# Density, volume per atom and formation energy of crystals of two elements

For 9 crystals of two elements, the table gives the density, volume per atom and formation energy as calculated with rVV10 in VASP.

```
crystal,structure,density (g/cm³),volume per atom (Å³),formation energy (eV/atom)
ReTe2,P6_3/mmc,8.882,27.509,0.25
PdSn,NiAs type,8.774,21.304,-0.47
CoSn,NiAs type,8.381,17.599,0.02
PdSe2,Pa-3,6.871,21.297,-0.24
TiSn,NiAs type,6.040,22.898,-0.04
GeSe,rock salt,5.313,23.689,-0.26
GeSe,wurtzite,4.219,29.832,-0.14
ZnS,P3m1,3.978,20.335,-0.92
BN,P6_3/mmc,2.266,9.095,-1.34
```

At the top of the range of formation energy is ReTe2 with 0.25 eV/atom. At the bottom is BN with -1.34 eV/atom. A higher formation energy mostly goes with a higher density in this table. TiSn goes against this tendency. Its formation energy is higher than that of PdSn (-0.04 eV/atom against -0.47 eV/atom), yet its density, 6.040 g/cm³, is lower than the 8.774 g/cm³ of PdSn.